This table covers 7 crystals of the WC type. The formation energy, lattice parameter c and mean nearest-neighbour distance shown for each were computed with PBEsol, and the runs were done in GPAW 26.7.0.

```
crystal  formation energy (eV/atom)  c (Å)  mean nearest-neighbour distance (Å)
MoC                         -0.2236   2.80                                 2.18
VS                          -1.0504   3.05                                 2.36
GaP                          0.0636   3.11                                 2.59
MoAs                        -0.2919   3.32                                 2.54
CoPt                        -0.0115   4.22                                 2.62
RuMo                         0.0640   4.40                                 2.71
AgRu                         0.5837   4.72                                 2.70
```

The formation energy spans from -1.0504 eV/atom for VS to 0.5837 eV/atom for AgRu. The mean nearest-neighbour distance and the formation energy tend to move in the same direction here, so crystals with a larger mean nearest-neighbour distance generally have a higher formation energy. Compare VS and MoC. The mean nearest-neighbour distance is larger for VS (2.36 Å against 2.18 Å), but the formation energy of VS is lower (-1.0504 eV/atom against -0.2236 eV/atom), contrary to the trend.